### A comparison of formation energy and net spin moment per atom among crystals of three elements

The table below lists the formation energy and net spin moment per atom of 10 crystals of three elements, calculated with PBE in Quantum ESPRESSO 7.5. Keep in mind that the mean atomic mass is taken from the formula and is not an output of the calculations.

```
crystal	structure	formation energy (eV/atom)	net moment per atom (μB)	mean atomic mass (u)
Co2NiRu	Pmm2	0.11	1.0	69.4
Co2NiPd	Pmm2	0.06	1.2	70.7
CrNiTe2	P-3m1	-0.07	0.7	91.5
Fe2Ni9Pt	P4/mmm	-0.08	1.0	69.6
MnCuP	P-62m	-0.16	0.9	49.8
Al3Ni12Hg	P4/mmm	-0.27	0.2	61.6
MgMnTe2	R3m	-0.48	1.2	83.6
InNiO3	P4mm	-0.78	0.1	44.3
VAsO4	Cmcm	-1.55	0.3	31.6
TaVO4	P-4m2	-2.45	0.3	49.3
```

Although the mean atomic mass of MnCuP (49.8 u) is close to that of TaVO4 (49.3 u), their net spin moment per atom differs clearly, at 0.9 μB and 0.3 μB. In this set, a higher mean atomic mass generally comes with a larger net spin moment per atom, although the relation is not strict.

Compare CrNiTe2 and Co2NiRu. The mean atomic mass of CrNiTe2 (91.5 u) is higher than that of Co2NiRu (69.4 u), but the net spin moment per atom of CrNiTe2 (0.7 μB) is smaller than that of Co2NiRu (1.0 μB). If we split the table into crystals that contain oxygen and those that do not, the 3 in the first group have a mean net spin moment per atom of 0.2 μB and the rest a mean of 0.9 μB.